For 19 crystals of space group I-42m that contain sulfur, the lattice parameter a and density were calculated with MACE-MPA-0 in MACE, and the results are collected below. The mean atomic mass in the table is not a result of the calculations but follows directly from the formula.

| crystal | a (Å) | mean atomic mass (u) | density (g/cm³) |
|---|---|---|---|
| TiZnCu2S4 | 5.4156 | 46 | 3.9 |
| Cu3SbS4 | 5.4208 | 55 | 4.6 |
| Cu3BiS4 | 5.4802 | 66 | 5.3 |
| HfMnCu2S4 | 5.5242 | 61 | 4.9 |
| MnAu2GeS4 | 5.5381 | 81 | 6.2 |
| Li3PS4 | 5.6294 | 23 | 1.9 |
| CdCu2SnS4 | 5.6406 | 61 | 4.6 |
| GaCd2CuS4 | 5.6499 | 61 | 4.5 |
| MnAg2SnS4 | 5.6656 | 65 | 4.5 |
| BeCd3S4 | 5.6859 | 59 | 4.4 |
| MnAu2SnS4 | 5.7326 | 87 | 6.3 |
| Mg2ZnHgS4 | 5.7493 | 55 | 4.0 |
| ZrAu4S4 | 5.9012 | 112 | 8.1 |
| GaCd2AgS4 | 5.9074 | 66 | 4.5 |
| Zr2HfTiS8 | 6.2054 | 55 | 4.5 |
| Zr3HfS8 | 6.2498 | 59 | 4.7 |
| Na2SrGeS4 | 7.2163 | 42 | 2.8 |
| Li2CoSnS4 | 7.8098 | 40 | 3.1 |
| CoAg2SnS4 | 7.8604 | 65 | 4.8 |

Crystals with a higher mean atomic mass tend to have a higher density as well. MnAg2SnS4 and Zr3HfS8 provide a counterexample. The mean atomic mass of MnAg2SnS4 is higher (65 u against 59 u), but the density of MnAg2SnS4 is lower (4.5 g/cm³ against 4.7 g/cm³). Although the atoms of MnAg2SnS4 are heavier, it is the less dense of the two, because they take up more room: 23.9 Å³ per atom against 21.0 Å³ for Zr3HfS8. Since density is the mean atomic mass divided by the volume per atom, the larger volume outweighs the heavier mass. The highest density belongs to ZrAu4S4 (8.1 g/cm³) and the lowest to Li3PS4 (1.9 g/cm³). The calculations treat all candidates alike, but they do not show whether each can be made, and some of these crystals are purely hypothetical.